The degree of spin polarisation near the Fermi level, formation energy and mean nearest-neighbour distance of 8 crystals that contain oxygen are listed in the table below. All values were calculated with PBE in VASP.

```
crystal             degree of spin polarisation (%)  formation energy (eV/atom)  mean nearest-neighbour distance (Å)
La2ScFeO6 (P4/mmm)                             78.3                       -2.83                               2.1051
LaCrO3 (P6_3/mmc)                             100.0                       -2.54                               2.0534
LaYFe2O6 (P4/mmm)                              65.1                       -2.29                               2.0662
MoO2 (rutile)                                  66.8                       -1.78                               1.9740
CaFeSO (Pmmm)                                  71.2                       -1.32                               2.2229
Zn3CuO4 (P3m1)                                 38.0                       -1.16                               1.9867
IrSnO4 (Cmmm)                                   7.0                       -1.13                               2.0253
MgCu4O5 (R3m)                                  12.4                       -0.87                               1.9574
```

The formation energy is highest for MgCu4O5 (-0.87 eV/atom) and lowest for La2ScFeO6 (-2.83 eV/atom). Crystals with a higher degree of spin polarisation near the Fermi level tend to have a lower formation energy. One deviation is seen for CaFeSO compared with LaYFe2O6: the degree of spin polarisation near the Fermi level is higher for CaFeSO (71.2 %) than for LaYFe2O6 (65.1 %), whereas the formation energy of CaFeSO (-1.32 eV/atom) is higher than that of LaYFe2O6 (-2.29 eV/atom). When the table is divided into the 3 crystals that contain lanthanum and the others, mean formation energies of -2.55 eV/atom and -1.25 eV/atom are found, respectively.